**Table of Young's modulus, Poisson's ratio and volume per atom for crystals that contain silicon**

The Young's modulus, Poisson's ratio and volume per atom of 9 crystals that contain silicon were calculated with MACE-MPA-0+D3(BJ). The program was MACE 0.3.16. The results are in the table. Unlike the other values, the mean atomic mass follows directly from the formula.

```
crystal           structure  Young's modulus (GPa)  mean atomic mass (u)  Poisson's ratio  volume per atom (Å³)
Si2GeO6                  C2                     90                 24.98           0.1645                 12.99
TiSi2GeN4O2              P1                    110                 26.47           0.1699                 13.12
SiC             zinc blende                    389                 20.05           0.2086                 10.33
YSiTe3                P-31m                     32                 99.96           0.2182                 32.03
Mg3ZnSi2Ge2O12           P1                    175                 26.59           0.2551                 10.74
LuYSi2O7                 C2                    166                 39.28           0.3079                 12.84
YNbSi2O8              I-4m2                    208                 30.50           0.3221                 11.35
SiGeS4                 Pbcm                     20                 38.16           0.3394                 24.59
Hf2SiSnO8             I-4m2                    159                 52.65           0.3717                 12.11
```

There is a trend. A larger volume per atom tends to go with a lower Young's modulus. The trend fails for TiSi2GeN4O2 and Si2GeO6. Their volume per atom values are 13.12 Å³ and 12.99 Å³. Their Young's modulus values are 110 GPa and 90 GPa. The Young's modulus of TiSi2GeN4O2 is higher, although its volume per atom is larger. SiC has the highest Young's modulus in the table, 389 GPa. The lowest Young's modulus belongs to SiGeS4, with 20 GPa. The calculations say nothing about whether each crystal can actually be made. Some of them exist only on paper.